# Formation energy and density of states near the Fermi level of crystals that contain gallium, as calculated

For 17 crystals that contain gallium we calculated the formation energy and density of states near the Fermi level with PBE in GPAW, and the table collects the results. Unlike the other columns, the mean atomic mass is fixed by the formula alone.

\begin{tabular}{lrrrr}
\hline
crystal & structure & formation energy (eV/atom) & DOS within 0.2 eV of the Fermi level (states/eV per atom) & mean atomic mass (u) \\
\hline
Ga3Pd4Si & R3 & -0.627 & 0.2 & 82.87 \\
Ga2GeC & P6\_3/mmc & 0.504 & 0.2 & 56.02 \\
GaAgAu2 & P-6m2 & -0.090 & 0.2 & 142.88 \\
GaBSbP3 & P3m1 & 0.096 & 0.3 & 49.20 \\
GaBBi4Sb2 & P3m1 & 0.377 & 0.3 & 145.00 \\
Ga2Pt & I4/mcm & -0.480 & 0.4 & 111.51 \\
Ga2In3 & C2/m & 0.029 & 0.4 & 96.78 \\
Y2GaSn2As & Amm2 & -0.619 & 0.4 & 93.31 \\
HfTaGa4 & Pmmm & -0.130 & 0.4 & 106.39 \\
Ga3Pt3BC & Amm2 & 0.344 & 0.4 & 102.15 \\
GaHg & P2\_13 & 0.076 & 0.4 & 135.16 \\
KZn2Ga2 & P4/nmm & -0.037 & 0.5 & 61.86 \\
La2GaAgAu4 & R-3m & -0.620 & 0.5 & 155.41 \\
GaSn & I-4m2 & 0.068 & 0.5 & 94.22 \\
VGaGeC & R3m & 0.345 & 0.6 & 51.33 \\
Mn6GaInC2 & P4/mmm & -0.072 & 0.7 & 53.82 \\
V3Ga2Fe3C2 & P-4m2 & -0.180 & 0.9 & 48.38 \\
\hline
\end{tabular}

If you scan the formation energy column, the top value belongs to Ga2GeC with 0.504 eV/atom and the bottom value to Ga3Pd4Si with -0.627 eV/atom. Knowing the mean atomic mass of a crystal here doesn't let you guess its formation energy. There is no clear pattern between them. For Y2GaSn2As and GaSn the mean atomic mass is almost equal, 93.31 u versus 94.22 u. The formation energy is not: -0.619 eV/atom versus 0.068 eV/atom.